### Results for crystals that contain lead: density and minimum direct gap

Below are the density and minimum direct gap of 10 crystals that contain lead. None of these values is measured: each was calculated with rVV10, using the unnamed code. Not all of these crystals are necessarily obtainable in practice. Some exist only on paper, and calculations like these cannot settle the question.

```
crystal           density (g/cm³)  minimum direct gap (eV)
PbI2 (R-3m)                 5.931                      2.0
LaTaPb2O6 (Pmm2)            7.784                      1.9
LaNbPb2O6 (Pmm2)            6.939                      1.9
BePbS2 (P-6m2)              4.609                      1.1
PbS (Cmcm)                  7.362                      1.0
ScPbPBr2 (P-6m2)            4.088                      1.0
Pb4TeSeSO (Pm)              7.498                      0.9
PbTe (Cmcm)                 7.848                      0.9
ZnPbS2 (P-6m2)              4.940                      0.4
ZnCdPb2O4 (I4mm)            7.532                      0.2
```

At the top of the range for density is PbTe, with 7.848 g/cm³. At the bottom is ScPbPBr2, with 4.088 g/cm³. The density and the minimum direct gap do not appear to be related in any clear way for these crystals. Although the density of LaTaPb2O6 (7.784 g/cm³) is almost equal to that of PbTe (7.848 g/cm³), their minimum direct gaps differ clearly, at 1.9 eV and 0.9 eV.